**Computed substitution energy and distance to the site's neighbours for aluminium-doped crystals that contain nitrogen**

We calculate the substitution energy and distance to the site's neighbours of 10 aluminium-doped crystals that contain nitrogen with r2SCAN, using VASP 6.6.1, and collect the results in the table below.

| crystal | crystal structure | defect | substitution energy (eV) | mean distance to neighbours (Å) |
|---|---|---|---|---|
| TiN | rock salt | Al-doped, cell of 32 atoms | 1.492 | 2.045 |
| Si3N4 | P6_3/m | Al-doped, cell of 28 atoms | 1.425 | 1.828 |
| Si3Sn3N8 | C2 | Al-doped, cell of 28 atoms | 0.278 | 1.928 |
| YGa2N3 | P3m1 | Al-doped, cell of 24 atoms | −1.782 | 1.951 |
| Y3Sc4N7 | R3m | Al-doped, cell of 42 atoms | 2.483 | 2.249 |
| Sc5InN6 | P2/m | Al-doped, cell of 24 atoms | 2.325 | 2.174 |
| YSc2N3 | P-3m1 | Al-doped, cell of 24 atoms | 2.714 | 2.223 |
| Y2ScGaN4 | R-3m | Al-doped, cell of 32 atoms | 1.618 | 2.206 |
| SiGeSnN4 | Imma | Al-doped, cell of 28 atoms | −1.395 | 2.006 |
| Sc3InN4 | C2/m | Al-doped, cell of 32 atoms | −2.347 | 2.165 |

A higher substitution energy largely goes together with a larger distance to the site's neighbours, though not for every pair of crystals. The tendency does not hold for Al-doped Si3N4 and Al-doped Sc3InN4. With a substitution energy of 1.425 eV, Al-doped Si3N4 exceeds Al-doped Sc3InN4 (−2.347 eV) in this respect, but its distance to the site's neighbours of 1.828 Å is smaller than that of Al-doped Sc3InN4, which is 2.165 Å. The substitution energy ranges from −2.347 eV for Al-doped Sc3InN4 to 2.714 eV for Al-doped YSc2N3. The energies given here are for neutral defects, with the pure elements as the source and sink of atoms.